We calculated the density of states near the Fermi level and change in volume per atom of 10 point defects in crystals that contain indium with PBEsol. The calculations were run in the unnamed code. The results are in the table.

```
crystal    crystal structure                      defect  DOS within 0.4 eV of the Fermi level (states/eV per atom)  change in volume (%)
In4Sn3Pb               I-42m  As-doped, cell of 32 atoms                                                      0.517                 −1.67
In2Pt           antifluorite  Ga-doped, cell of 24 atoms                                                      0.415                 −1.12
In2AuSb3                Imm2  Ge-doped, cell of 30 atoms                                                      0.458                 −1.00
InAs               rock salt                    12.5% Si                                                      0.503                 −0.47
Mg2AlIn                 P2/m  Zn-doped, cell of 32 atoms                                                      0.394                 −0.35
Ti2InC              P6_3/mmc  Mg-doped, cell of 32 atoms                                                      0.422                  0.17
InAg3             Cu3Au type  Cd-doped, cell of 32 atoms                                                      0.302                  0.67
In3Pd2                 P-3m1                     3.7% Pb                                                      0.282                  0.71
Zr2InN              P6_3/mmc                       25% P                                                      0.431                  5.19
CrIn2TeO8               Cmmm  Br-doped, cell of 24 atoms                                                      0.196                  5.32
```

There is a trend in the table. Crystals with a larger change in volume per atom tend to have a lower density of states near the Fermi level. Zr2InN with 25% P does not fit the trend when compared with Zn-doped Mg2AlIn. It has the larger change in volume per atom of the two (5.19 % and −0.35 %). However, its density of states near the Fermi level is higher (0.431 states/eV per atom and 0.394 states/eV per atom). In the table, the density of states near the Fermi level ranges from 0.196 states/eV per atom for Br-doped CrIn2TeO8 to 0.517 states/eV per atom for As-doped In4Sn3Pb. So As-doped In4Sn3Pb has the highest density of states near the Fermi level and Br-doped CrIn2TeO8 the lowest density of states near the Fermi level.